The following table reports calculated elastic constant C13, bulk modulus and density for 14 crystals of space group P4/mmm, obtained with PET-OMat-S in UPET.

```
crystal   C13 (GPa)  bulk modulus (GPa)  density (g/cm³)
Al7Cd            54                69.9              3.6
Sr2ScVO6         72               140.6              4.7
Al3Cu2Ru        103               138.9              6.4
KPd2As2          46                59.2              6.5
La6AlSb          33                41.3              6.5
GaInN2          126               172.1              7.6
Co6SiGe         155               167.4              8.6
FeNi6Sb         144               176.7              9.2
Al5PtW2          82               154.9              9.4
Ti2MnIr         126               203.7             10.1
Hf2AlCu          97               115.6             10.5
FeAgPd6         126               144.5             10.9
MnNi9Pt2        154               191.1             11.4
CoPdRu2         178               227.5             11.4
```

A higher bulk modulus is, for most of the crystals, accompanied by a higher elastic constant C13. This trend is not without exceptions. Ti2MnIr has a higher bulk modulus than Co6SiGe (203.7 GPa against 167.4 GPa), yet its elastic constant C13 is lower (126 GPa against 155 GPa). Another deviation is found when Sr2ScVO6 is compared with Hf2AlCu. The higher bulk modulus belongs to Sr2ScVO6 (140.6 GPa, compared with 115.6 GPa for Hf2AlCu), but the elastic constant C13 of Sr2ScVO6, 72 GPa, is lower than that of Hf2AlCu, 97 GPa. With a bulk modulus of 227.5 GPa, CoPdRu2 stands at the upper end of the range, while La6AlSb, at 41.3 GPa, marks the lower end.